### The electron affinity and band gap of films with (110) faces

The electron affinity and band gap of 13 films with (110) faces were calculated with PW91 by means of PySCF 2.15.1. The values are reported in the table below. Relaxation of the crystal structures had been carried out with PBEsol before the present calculations were made.

```
crystal        crystal structure                     film  electron affinity (eV)  band gap (eV)
AlP(110)             zinc blende                    5.8 Å                    5.22           0.37
InTe(110)                   C2/m                    8.3 Å                    4.41           0.40
BN(110)              zinc blende                    3.8 Å                    5.81           0.55
Ba3Pb2S5(110)                  –  11 Å, Pb at the surface                    4.64           0.58
HgS(110)             zinc blende                   10.4 Å                    4.81           0.61
HgTe(110)            zinc blende                    9.2 Å                    4.15           0.67
ZnSnAs2(110)               I-42d                    4.1 Å                    4.08           0.95
SnSe2(110)                 I-42d                   10.2 Å                    4.73           1.11
Cd2TeSe(110)                   –   9 Å, Te at the surface                    3.82           1.36
Cd2SeS(110)                    –    9 Å, S at the surface                    4.36           1.46
CdS(110)             zinc blende                    8.2 Å                    4.27           1.77
AgCl(110)              rock salt                    3.8 Å                    4.33           1.78
AlAgS2(110)                I-42d                    8.0 Å                    4.03           2.10
```

As a rule, though not without exceptions, the crystals with the larger electron affinities are those with the smaller band gaps. An exception is provided by HgS(110) and InTe(110). The electron affinity is larger for HgS(110), at 4.81 eV compared with 4.41 eV, yet the band gap of HgS(110) is larger, at 0.61 eV compared with 0.40 eV. At one end of the range lies BN(110), with an electron affinity of 5.81 eV, and at the other end lies Cd2TeSe(110), with an electron affinity of 3.82 eV. The 3 crystals that contain tellurium have a mean electron affinity of 4.13 eV, while the mean for the remaining crystals is 4.63 eV.